This table lists the gap between filled and empty levels and maximum atomic spin moment of 10 point defects in crystals that contain nitrogen, calculated with r2SCAN in VASP.

```
crystal,crystal structure,defect,gap between filled and empty levels (eV),max. spin moment of an atom (μB)
SiGe2Sn3N8,Pm,16.7% V,0.19,1.0
LiGe2N3,Cmc2_1,"In-doped, cell of 36 atoms",0.77,0.5
GaN,zinc blende,"Ga vacancy, cell of 31 atoms",0.65,0.5
ScAlInN3,P-3m1,"Sc vacancy, cell of 47 atoms",0.00,0.4
InN,wurtzite,"Na-doped, cell of 48 atoms",0.00,0.3
Mg3BN3,P4/mmm,"Mg vacancy (4-fold site), cell of 55 atoms",0.00,0.3
Mg3ZnSi4N8,P1,6.25% O,0.37,0.2
Si3Sn3N8,P-6,"In-doped, cell of 28 atoms",0.00,0.2
AlBN2,P3m1,"Si-doped, cell of 36 atoms",1.18,0.1
Si5GeN8,I-4,10% Al,0.00,0.1
```

These data do not suggest a clear dependence of the maximum atomic spin moment on the gap between filled and empty levels.